The table below lists the work function and density of states near the Fermi level of 6 films that contain zinc, all of which were calculated with PBE+D3(BJ) in GPAW. We took the crystal structures as relaxed earlier with PBEsol.

\begin{tabular}{lrrrr}
\hline
crystal & crystal structure & film & work function (eV) & DOS within 0.2 eV of the Fermi level (states/eV per atom) \\
\hline
Li2ZnCd(111) & – & 8 Å, Zn at the surface & 2.71 & 0.473 \\
CaZn2Ge2(100) & P4/nmm & 6.3 Å & 4.13 & 0.418 \\
ZnSnBi2(11-20) & R3m & 6.9 Å & 4.30 & 0.583 \\
ZnSnSb2(001) & P-4m2 & 18.8 Å & 4.34 & 0.276 \\
ZnBeHg2(001) & P2\_1 & 18.8 Å & 4.42 & 0.302 \\
ZnPbPN(11-20) & P3m1 & 7.5 Å & 4.97 & 0.169 \\
\hline
\end{tabular}

The table suggests that a larger work function goes, more often than not, with a lower density of states near the Fermi level. Against this trend, ZnSnBi2(11-20) combines a larger work function than Li2ZnCd(111) (4.30 eV versus 2.71 eV) with a density of states near the Fermi level that is higher (0.583 states/eV per atom versus 0.473 states/eV per atom). Of all the entries, ZnSnBi2(11-20) shows the highest density of states near the Fermi level, namely 0.583 states/eV per atom, and ZnPbPN(11-20) the lowest, namely 0.169 states/eV per atom.